### Comparing crystals of space group I-4m2 by band gap, density and volume per atom

For 6 crystals of space group I-4m2 we calculated the band gap, density and volume per atom with PBE in the unnamed plane-wave code, and the results are in the table below.

| crystal | band gap (eV) | density (g/cm³) | volume per atom (Å³) |
|---|---|---|---|
| Ga3SbAs2 | 0.00 | 5.17 | 25.73 |
| AlB2As3 | 0.63 | 4.49 | 16.85 |
| SnCl | 0.00 | 4.58 | 27.95 |
| Zn2CdS3 | 1.54 | 4.27 | 21.98 |
| Al2InAs3 | 0.84 | 4.30 | 25.35 |
| Zn8H | 0.00 | 6.68 | 14.48 |

On the whole, the band gap and the density move in opposite directions: a larger band gap tends to come with a lower density. Zn8H comes out with the highest density, at 6.68 g/cm³, while Zn2CdS3 has the lowest density, at 4.27 g/cm³.